Here 11 crystals that contain tellurium are set side by side by their elastic constant C33 and minimum direct gap. Every value was computed with PBEsol using Quantum ESPRESSO 7.5.

\begin{tabular}{lrrr}
\hline
crystal & structure & C33 (GPa) & minimum direct gap (eV) \\
\hline
LiTaTe2 & P6\_3/mmc & 77.06 & 1.0 \\
KLiTe & P4/nmm & 32.37 & 2.5 \\
ZnCd3Te4 & P3m1 & 78.69 & 0.6 \\
Mg2TeS & P3m1 & 66.97 & 1.4 \\
AuIrTe2 & R-3m & 248.40 & 1.1 \\
Li5GaTeN2 & P4/mmm & 149.91 & 0.5 \\
RbYTe2 & R-3m & 51.10 & 2.0 \\
ZnCd2Te3 & I-4m2 & 59.80 & 0.7 \\
K5AgTe3 & P-62m & 19.67 & 1.2 \\
Pb3Te2Se & P-6m2 & 83.65 & 0.5 \\
SrAl2Te4 & I422 & 75.33 & 1.5 \\
\hline
\end{tabular}

K5AgTe3 has the lowest elastic constant C33 in the table (19.67 GPa), and AuIrTe2 the highest (248.40 GPa). There is a general trend linking the two properties. Crystals whose elastic constant C33 is higher mostly have a minimum direct gap that is smaller.

The comparison between AuIrTe2 and ZnCd3Te4 breaks the pattern. The elastic constant C33 is 248.40 GPa for AuIrTe2 and 78.69 GPa for ZnCd3Te4, but the minimum direct gap of AuIrTe2, 1.1 eV, is larger than the 0.6 eV found for ZnCd3Te4. Also at odds with the trend are RbYTe2 and K5AgTe3. The elastic constant C33 of RbYTe2 is higher (51.10 GPa against 19.67 GPa for K5AgTe3), and yet K5AgTe3 shows a minimum direct gap of 1.2 eV while that of RbYTe2 is 2.0 eV, so it is RbYTe2 whose minimum direct gap is larger.